Minimum direct gap, electron affinity, surface energy and mean nearest-neighbour distance of films that contain magnesium

What follows are the calculated minimum direct gap, electron affinity, surface energy and mean nearest-neighbour distance of 17 films that contain magnesium. The method was PBE, and the program was VASP.

| crystal | crystal structure | film | minimum direct gap (eV) | electron affinity (eV) | surface energy (J/m²) | mean nearest-neighbour distance (Å) |
|---|---|---|---|---|---|---|
| MgZn5O6(10-10) | P31m | 14.8 Å | 1.373 | 4.832 | 0.90 | 1.9655 |
| MgZnF4(100) | Cmmm | 6.7 Å | 4.455 | 4.822 | 0.41 | 1.9787 |
| MgSnP2(110) | I-42d | 6.3 Å | 0.715 | 4.668 | 0.70 | 2.4979 |
| MgSnTeC(11-20) | R3m | 7.8 Å | 0.368 | 4.336 | 0.37 | 2.2942 |
| MgZn3O4(11-20) | P3m1 | 8.2 Å | 1.642 | 4.222 | 1.00 | 1.9448 |
| MgCdSe2(11-20) | P3m1 | 8.6 Å | 2.046 | 4.029 | 0.31 | 2.5704 |
| MgZnO2(100) | Pmn2_1 | 8.3 Å | 2.165 | 3.632 | 1.11 | 1.9431 |
| Mg2AsI(11-20) | R3m | 6.7 Å | 1.366 | 3.554 | 0.31 | 2.6005 |
| MgCd3Te2Se2(11-20) | P3m1 | 4.5 Å | 2.336 | 3.449 | 0.18 | 2.6443 |
| Mg4PBr5(10-10) | P-62m | 13.6 Å | 2.366 | 3.417 | 0.08 | 2.5549 |
| Mg2SeS(11-20) | P3m1 | 12.5 Å | 2.988 | 3.334 | 0.45 | 2.4587 |
| MgSiO3(001) | C2/c | 9.9 Å | 3.108 | 3.173 | 1.06 | 1.6952 |
| MgO(110) | zinc blende | 6.5 Å | 3.058 | 2.737 | 1.31 | 1.9232 |
| BaMgC2O6(11-20) | R-3m | 5.1 Å | 3.926 | 2.438 | 0.69 | 1.5012 |
| Mg5ZnO6(100) | C2/m | 6.4 Å | 3.101 | 2.152 | 0.88 | 2.1148 |
| MgBe3O4(010) | Cm | 5.7 Å | 4.061 | 1.960 | 0.83 | 1.6179 |
| MgF2(001) | rutile | 10.8 Å | 5.975 | 1.863 | 0.96 | 1.9529 |

Of all the crystals here, MgZn5O6(10-10) has the largest electron affinity, at 4.832 eV. MgF2(001) has the smallest, at 1.863 eV. As a rule, the minimum direct gap is smaller where the electron affinity is larger. Compare MgZnF4(100) with MgCd3Te2Se2(11-20). The electron affinity is 4.822 eV for MgZnF4(100) and 3.449 eV for MgCd3Te2Se2(11-20). The minimum direct gap is 4.455 eV for MgZnF4(100) and 2.336 eV for MgCd3Te2Se2(11-20). So MgZnF4(100) has the larger electron affinity but the larger minimum direct gap.